Table of change in volume per atom, distance to the site's neighbours and maximum gap near the Fermi level for lead-doped crystals

The following table gives calculated values of change in volume per atom, distance to the site's neighbours and maximum gap near the Fermi level for 6 lead-doped crystals. All calculations used PBE+D3(BJ) and were run in GPAW.

| crystal | crystal structure | defect | change in volume (%) | mean distance to neighbours (Å) | max. gap near the Fermi level (eV) |
|---|---|---|---|---|---|
| Al4SeS3 | P3m1 | Pb-doped, cell of 32 atoms | -0.88 | 2.9231 | 0.736 |
| BiSCl | Pnma | Pb-doped, cell of 24 atoms | -0.71 | 2.8642 | 1.735 |
| BiSBr | Pnma | Pb-doped, cell of 24 atoms | -0.38 | 2.8998 | 1.784 |
| BiSb3Te4S2 | Cm | Pb-doped, cell of 30 atoms | 0.60 | 2.9445 | 0.312 |
| GaInS2 | R3m | Pb-doped, cell of 28 atoms | 3.30 | 2.9955 | 0.836 |
| TiSnF8 | Cmmm | Pb-doped, cell of 40 atoms | 4.25 | 2.0813 | 2.950 |

Crystals with a larger maximum gap near the Fermi level tend to have a smaller distance to the site's neighbours. Compare Pb-doped BiSBr and Pb-doped BiSCl: the maximum gap near the Fermi level is 1.784 eV for Pb-doped BiSBr and 1.735 eV for Pb-doped BiSCl, so Pb-doped BiSBr has the larger maximum gap near the Fermi level. Its distance to the site's neighbours, however, is larger: 2.8998 Å against 2.8642 Å. Reading down the maximum gap near the Fermi level column, the largest value is that of Pb-doped TiSnF8, 2.950 eV, and the smallest value is that of Pb-doped BiSb3Te4S2, 0.312 eV.